**Table of lattice parameter a and formation energy for crystals of space group P4/mmm that contain nitrogen**

The lattice parameter a and formation energy of 7 crystals of space group P4/mmm that contain nitrogen were calculated with rSCAN, using VASP, and are given in the table. The mean atomic mass column comes from the formula, not from the calculations.

| crystal | a (Å) | formation energy (eV/atom) | mean atomic mass (u) |
|---|---|---|---|
| ScGaN2 | 3.0953 | -1.1233 | 36 |
| YGaN2 | 3.2984 | -0.8449 | 47 |
| YInN2 | 3.3872 | -0.9503 | 58 |
| VPbNO2 | 3.8435 | -1.3614 | 61 |
| Li2PbAsN | 4.1315 | -0.1181 | 62 |
| NbPbNO2 | 4.0210 | -1.6512 | 69 |
| TaPbNO2 | 4.0154 | -1.7748 | 87 |

Lattice parameter a spans from 3.0953 Å for ScGaN2 to 4.1315 Å for Li2PbAsN. Crystals with a larger lattice parameter a mostly have a higher mean atomic mass, with some exceptions. Compare Li2PbAsN and TaPbNO2. Li2PbAsN has a larger lattice parameter a (4.1315 Å vs 4.0154 Å), but its mean atomic mass is lower: 62 u vs 87 u. Down the group, lattice parameter a does not change in one direction: VPbNO2 3.8435 Å, NbPbNO2 4.0210 Å, TaPbNO2 4.0154 Å. For the 4 crystals that contain lead, mean lattice parameter a is 4.0028 Å. For all others it is 3.2603 Å.